Below are 8 single layers. For each, the electron affinity, band gap and ionisation energy are given. The values come from BLYP calculations in Quantum ESPRESSO. Structures: relaxed first with PBEsol, a separate method.

\begin{tabular}{lrrr}
\hline
crystal & electron affinity (eV) & band gap (eV) & ionisation energy (eV) \\
\hline
GeO & 2.60 & 2.891 & 5.49 \\
WS2 & 3.51 & 1.943 & 5.45 \\
GeSnO2 & 2.49 & 2.760 & 5.25 \\
SnO & 2.46 & 2.722 & 5.19 \\
Bi2Te2Se & 4.18 & 0.948 & 5.13 \\
Sc2Te2Se & 4.66 & 0.211 & 4.87 \\
Sb2Te2Se & 3.95 & 0.732 & 4.68 \\
As2Te2Se & 3.74 & 0.888 & 4.63 \\
\hline
\end{tabular}

- There is a negative tendency. Where the band gap is larger, the electron affinity is mostly smaller.
- An exception: GeO has a larger band gap than SnO (2.891 eV against 2.722 eV). Its electron affinity is larger all the same (2.60 eV against 2.46 eV).
- Of the crystals listed, 4 contain selenium. Mean band gap: 0.695 eV. Mean for the remainder: 2.579 eV.